Computed formation energy and mean nearest-neighbour distance of selected crystals of space group Amm2

Below are the formation energy and mean nearest-neighbour distance of 9 crystals of space group Amm2. The values are results of SevenNet-0 calculations carried out with SevenNet. The mean atomic mass given in the table is obtained from the formula, not from the calculations.

| crystal | formation energy (eV/atom) | mean nearest-neighbour distance (Å) | mean atomic mass (u) |
|---|---|---|---|
| NiCu2Sn | -0.0793 | 2.5993 | 76.1 |
| Hf3CoPd2Ge3 | -0.7714 | 2.5652 | 113.9 |
| MnNi2Pd3Ge3 | -0.3271 | 2.4893 | 78.8 |
| MnFeNi9Pt | -0.0363 | 2.4678 | 69.5 |
| RbLaZrHfO6 | -3.2304 | 2.2061 | 59.0 |
| Zr2GaTlO6 | -2.3240 | 2.0639 | 55.3 |
| InCuSn2O6 | -1.1121 | 2.0227 | 51.2 |
| MnFeB2 | -0.4177 | 1.9761 | 33.1 |
| FeNiB2 | -0.3106 | 1.9534 | 34.0 |

Crystals with a larger mean nearest-neighbour distance mostly also have a higher mean atomic mass. One exception is NiCu2Sn. Its mean nearest-neighbour distance is larger than that of Hf3CoPd2Ge3 (2.5993 Å against 2.5652 Å), but its mean atomic mass, 76.1 u, is lower than that of Hf3CoPd2Ge3, 113.9 u. Of all crystals in the table, NiCu2Sn has the largest mean nearest-neighbour distance, at 2.5993 Å. FeNiB2 has the smallest, at 1.9534 Å.